# Table of net spin moment per atom and degree of spin polarisation near the Fermi level for crystals that contain silicon

The table below lists the calculated net spin moment per atom and degree of spin polarisation near the Fermi level of 8 crystals that contain silicon, obtained with HSE06 in the unnamed code.

```
crystal     structure  net moment per atom (μB)  degree of spin polarisation (%)
Mn2SiGe          P2_1                      1.76                            25.93
Fe2PtSi         F-43m                      1.50                            30.29
V2Co4Si3Ge       Amm2                      0.61                            78.32
Fe2CoSi         F-43m                      1.64                            58.07
Mn3Si           Pm-3n                      3.00                            27.63
Ni2Ru2SiGe       P4mm                      0.61                            50.91
V2CoNi2Si4       P3m1                      0.27                            66.29
CoSi        CsCl type                      0.48                            48.65
```

As a rule, though not without exceptions, a larger net spin moment per atom goes with a lower degree of spin polarisation near the Fermi level in this table. Against the tendency, Fe2CoSi combines a larger net spin moment per atom than CoSi (1.64 μB against 0.48 μB) with a degree of spin polarisation near the Fermi level that is higher (58.07 % against 48.65 %). Of all entries, V2Co4Si3Ge shows the highest degree of spin polarisation near the Fermi level (78.32 %), while Mn2SiGe shows the lowest (25.93 %).